# Crystals of space group Cmmm and their calculated shear modulus, density and bulk modulus

The following data cover 6 crystals of space group Cmmm. For each crystal they give the shear modulus, density and bulk modulus, calculated with PBE in GPAW 26.7.0.

| crystal | shear modulus (GPa) | density (g/cm³) | bulk modulus (GPa) |
|---|---|---|---|
| WMo | 133.0 | 14.6 | 281 |
| NbW | 79.0 | 13.6 | 235 |
| TiGeO4 | 118.4 | 5.0 | 211 |
| TaSi | 88.4 | 10.9 | 180 |
| YSc2InN4 | 111.7 | 5.7 | 178 |
| RbK3F4 | 15.6 | 2.8 | 28 |

Where the density is higher, the bulk modulus is usually higher as well. One exception concerns TaSi and TiGeO4. Of the two, TaSi has the higher density, at 10.9 g/cm³ compared with 5.0 g/cm³. Its bulk modulus of 180 GPa is nevertheless lower than the 211 GPa found for TiGeO4. WMo shows the highest density in the table, with 14.6 g/cm³. RbK3F4 lies at the other end, with 2.8 g/cm³.